# Crystals of three elements and their density and maximum zone-centre phonon frequency without LO shift

We ran MACE-MPA-0 calculations in MACE 0.3.16 for 8 crystals of three elements. The table shows the resulting density and maximum zone-centre phonon frequency without LO shift.

```json
[
  {"crystal": "TaAlO4", "structure": "Cmmm", "density (g/cm³)": 7.1, "max. phonon at Γ, no LO shift (cm⁻¹)": 800},
  {"crystal": "Ti3Ta3C4", "structure": "P3m1", "density (g/cm³)": 9.5, "max. phonon at Γ, no LO shift (cm⁻¹)": 636},
  {"crystal": "LuSc2N3", "structure": "Immm", "density (g/cm³)": 7.0, "max. phonon at Γ, no LO shift (cm⁻¹)": 552},
  {"crystal": "RbOs2S6", "structure": "Fd-3m", "density (g/cm³)": 5.2, "max. phonon at Γ, no LO shift (cm⁻¹)": 373},
  {"crystal": "MoSiGe", "structure": "Pmn2_1", "density (g/cm³)": 7.2, "max. phonon at Γ, no LO shift (cm⁻¹)": 343},
  {"crystal": "Cu2AgPt", "structure": "P2", "density (g/cm³)": 12.3, "max. phonon at Γ, no LO shift (cm⁻¹)": 212},
  {"crystal": "NiCu2Hg", "structure": "P4/mmm", "density (g/cm³)": 11.5, "max. phonon at Γ, no LO shift (cm⁻¹)": 197},
  {"crystal": "AgIrW2", "structure": "Pmm2", "density (g/cm³)": 17.8, "max. phonon at Γ, no LO shift (cm⁻¹)": 181}
]
```

As a rule, a higher maximum zone-centre phonon frequency without LO shift comes with a lower density. There may be exceptions. The trend is not strict. For TaAlO4 the maximum zone-centre phonon frequency without LO shift is 800 cm⁻¹, for RbOs2S6 it is 373 cm⁻¹. So TaAlO4 has the higher maximum zone-centre phonon frequency without LO shift. But the density of TaAlO4 (7.1 g/cm³) is higher than that of RbOs2S6 (5.2 g/cm³). AgIrW2 has the highest density in the table, with 17.8 g/cm³. RbOs2S6 has the lowest density, with 5.2 g/cm³.